The table lists the density of states near the Fermi level and defect formation energy of 11 point defects in crystals that contain nickel. All values were calculated with PBEsol in SIESTA 5.4.2.

<table>
<tr><th>crystal</th><th>crystal structure</th><th>defect</th><th>DOS within 0.4 eV of the Fermi level (states/eV per atom)</th><th>defect formation energy (eV)</th></tr>
<tr><td>KNi2Se2</td><td>I4/mmm</td><td>K vacancy, cell of 24 atoms</td><td>1.1</td><td>2.199</td></tr>
<tr><td>NiRhAs</td><td>P4/nmm</td><td>As-on-Rh antisite, cell of 24 atoms</td><td>0.4</td><td>3.039</td></tr>
<tr><td>V13Ni3</td><td>P4/mmm</td><td>Ni vacancy (site 1 of 3), cell of 31 atoms</td><td>1.2</td><td>2.769</td></tr>
<tr><td>Ti2NiPdSi4</td><td>Pm</td><td>Ti vacancy (11-fold site), cell of 31 atoms</td><td>0.4</td><td>2.441</td></tr>
<tr><td>HfNi2PdGe2</td><td>P4mm</td><td>Ni-on-Ge antisite (next to 4 Hf, 4 Ni and 1 Pd), cell of 24 atoms</td><td>0.8</td><td>0.642</td></tr>
<tr><td>Ti2NiPtSi2</td><td>Pmn2_1</td><td>Ni-on-Si antisite (next to 1 Ni, 3 Pt and 5 Ti), cell of 24 atoms</td><td>0.6</td><td>2.222</td></tr>
<tr><td>NiPdSi4</td><td>R-3m</td><td>Ni-on-Si antisite (10-fold site), cell of 24 atoms</td><td>0.3</td><td>-0.523</td></tr>
<tr><td>Co3NiSi8</td><td>Pmmm</td><td>Si interstitial, cell of 25 atoms</td><td>0.2</td><td>2.840</td></tr>
<tr><td>CoNi3Si8</td><td>Pm-3m</td><td>Co interstitial, cell of 25 atoms</td><td>0.2</td><td>-0.037</td></tr>
<tr><td>NbNiSi</td><td>half-Heusler</td><td>Ni-on-Nb antisite, cell of 24 atoms</td><td>0.6</td><td>0.054</td></tr>
<tr><td>In2Ni3S2</td><td>R-3m</td><td>Ni-on-In antisite (6-fold site), cell of 28 atoms</td><td>0.6</td><td>2.365</td></tr>
</table>

Of all entries, the As-on-Rh antisite in NiRhAs has the highest defect formation energy (3.039 eV) and the Ni-on-Si antisite in NiPdSi4 the lowest defect formation energy (-0.523 eV). The defect formation energy does not follow the density of states near the Fermi level in any clear way. The defects are neutral. Their energies are for atoms exchanged with the pure elements.